What follows is a table of effective hole mass and minimum direct gap for 13 crystals that contain oxygen, computed with RPBE in GPAW. For the structures themselves, a prior relaxation with PBEsol was used. Keep in mind that the mean atomic mass is simply worked out from the formula.

| crystal | structure | hole mass (mₑ) | minimum direct gap (eV) | mean atomic mass (u) |
|---|---|---|---|---|
| HfTeO4 | Cmmm | 2.805 | 1.810 | 61.7 |
| CaZr2PbO6 | Amm2 | 0.697 | 3.384 | 52.6 |
| HfGeO4 | P-42_1m | 1.971 | 2.684 | 52.5 |
| TiSn3O6 | P4/mmm | 0.393 | 1.317 | 50.0 |
| Cu2O | Pn-3m | 0.363 | 0.592 | 47.7 |
| Y2AlGaO6 | P-6m2 | 1.204 | 3.434 | 37.1 |
| ScGaO3 | P6_3/mmc | 1.110 | 3.140 | 32.5 |
| YNbSi2O8 | I-4m2 | 2.528 | 2.883 | 30.5 |
| ZrSi2GeO8 | I-4m2 | 2.049 | 1.614 | 29.0 |
| SiGeO4 | P-42_1m | 1.313 | 3.067 | 27.5 |
| ScNbSi2O8 | I-4m2 | 2.532 | 3.187 | 26.8 |
| VAlO4 | I4_1/a | 1.500 | 2.074 | 23.7 |
| SiO2 | rutile | 1.238 | 5.184 | 20.0 |

For Cu2O the effective hole mass is 0.363 mₑ, the smallest in the set, whereas HfTeO4 reaches 2.805 mₑ, the largest. Comparing mean atomic mass with effective hole mass across the table, I don't see a clear pattern. With mean atomic mass values of 52.6 u and 52.5 u, CaZr2PbO6 and HfGeO4 are nearly matched, whereas their effective hole mass comes out at 0.697 mₑ and 1.971 mₑ.